# Density, formation energy and mean nearest-neighbour distance across crystals that contain indium

The table lists the density, formation energy and mean nearest-neighbour distance of 17 crystals that contain indium, calculated with r2SCAN in VASP 6.6.1.

| crystal | structure | density (g/cm³) | formation energy (eV/atom) | mean nearest-neighbour distance (Å) |
|---|---|---|---|---|
| In2CdO4 | spinel | 6.9 | -1.72 | 2.19 |
| Sc2InN3 | Immm | 5.7 | -1.43 | 2.24 |
| MgAlIn3CdS8 | R3m | 4.1 | -1.00 | 2.50 |
| Al2GaIn5S8 | C2 | 4.2 | -0.77 | 2.46 |
| Al3InAsP3 | Pmm2 | 3.4 | -0.61 | 2.41 |
| InPd3 | I4/mmm | 11.2 | -0.50 | 2.80 |
| Ga2InAsP2 | P3m1 | 4.7 | -0.40 | 2.42 |
| AlIn2SbAs2 | P3m1 | 5.1 | -0.33 | 2.59 |
| AlGa2InSb3As | Cm | 5.2 | -0.26 | 2.59 |
| AlGaIn3Sb5 | Pm | 5.3 | -0.22 | 2.73 |
| In5Bi2AsP2 | Cm | 6.1 | -0.21 | 2.65 |
| In2AsP | Imma | 6.4 | -0.11 | 2.75 |
| InAuSb | P4/nmm | 9.6 | -0.10 | 2.89 |
| InAu3Bi2 | I4/mmm | 12.5 | -0.04 | 2.85 |
| In12CuAg2Au | Pmm2 | 7.9 | -0.03 | 2.79 |
| In3B2As3P2 | R3m | 5.1 | 0.02 | 2.28 |
| GaInBi2 | R-3m | 8.8 | 0.10 | 3.01 |

The mean nearest-neighbour distance ranges from 2.19 Å for In2CdO4 to 3.01 Å for GaInBi2. As a rule, a higher density goes with a larger mean nearest-neighbour distance in this table. In2CdO4 runs against this: its density is higher than that of AlIn2SbAs2 (6.9 g/cm³ against 5.1 g/cm³), but its mean nearest-neighbour distance is smaller (2.19 Å against 2.59 Å). Likewise, Sc2InN3 has a higher density than MgAlIn3CdS8 (5.7 g/cm³ against 4.1 g/cm³), while its mean nearest-neighbour distance is smaller: 2.24 Å against 2.50 Å.